Calculated minimum direct gaps for crystals of space group I4/mmm that contain oxygen

FLEUR was used to calculate minimum direct gaps at the PBE level for 11 crystals of space group I4/mmm that contain oxygen, and the table reports the values obtained. The mean atomic mass is not a calculated result. It follows directly from the chemical formula.

```
crystal  minimum direct gap (eV)  mean atomic mass (u)
Sr4As2O                      1.3                  73.8
Sr4Bi2O                      1.0                 112.1
Sr2ZrO4                      3.3                  47.2
Ca4As2O                      1.4                  46.6
Ca4Bi2O                      1.1                  84.9
Ca4Sb2O                      1.2                  60.0
Sr4Sb2O                      1.1                  87.1
Ca4P2O                       1.5                  34.0
Sr4P2O                       1.3                  61.2
Bi2SeO2                      1.3                 105.8
Sc2SeO2                      2.0                  40.2
```

Of all entries, Sr2ZrO4 has the largest minimum direct gap, 3.3 eV, and Sr4Bi2O the smallest, 1.0 eV. Mean atomic mass and minimum direct gap tend to move in opposite directions in this table. Compare Sr4As2O (mean atomic mass 73.8 u, minimum direct gap 1.3 eV) with Ca4Sb2O (mean atomic mass 60.0 u, minimum direct gap 1.2 eV). Here the crystal with the higher mean atomic mass has the larger minimum direct gap. The comparison of Sr2ZrO4 with Ca4P2O gives a further deviation. Although the mean atomic mass of Sr2ZrO4 is higher (47.2 u against 34.0 u), the minimum direct gap of Sr2ZrO4 is larger (3.3 eV against 1.5 eV). A close match in mean atomic mass between Sr2ZrO4 and Ca4As2O (47.2 u, 46.6 u) is accompanied by a clear difference in minimum direct gap (3.3 eV, 1.4 eV).